Crystals of space group P-43m, calculated elastic constant C44, elastic constant C12 and volume per atom

Calculations with PBEsol+D3(BJ) in VASP were carried out for 6 crystals of space group P-43m. The table lists the resulting elastic constant C44, elastic constant C12 and volume per atom.

```
crystal,C44 (GPa),C12 (GPa),volume per atom (Å³)
ZnCd3Te4,22.33,43,31.363
In4SbAs3,31.12,46,28.876
Ga4SbAs3,50.97,51,23.364
ZnCd3Se4,24.95,54,25.846
Al4SbAs3,47.35,55,23.767
ZnCd3S4,29.21,63,22.645
```

As a rule, where the elastic constant C12 was higher, the volume per atom was smaller. Against the tendency, ZnCd3Se4 shows a higher elastic constant C12 than Ga4SbAs3 (54 GPa vs. 51 GPa), while its volume per atom is larger (25.846 Å³ vs. 23.364 Å³). Down the series Al4SbAs3 23.767 Å³, Ga4SbAs3 23.364 Å³, In4SbAs3 28.876 Å³, only one element changed, but the volume per atom went up at some steps and down at others.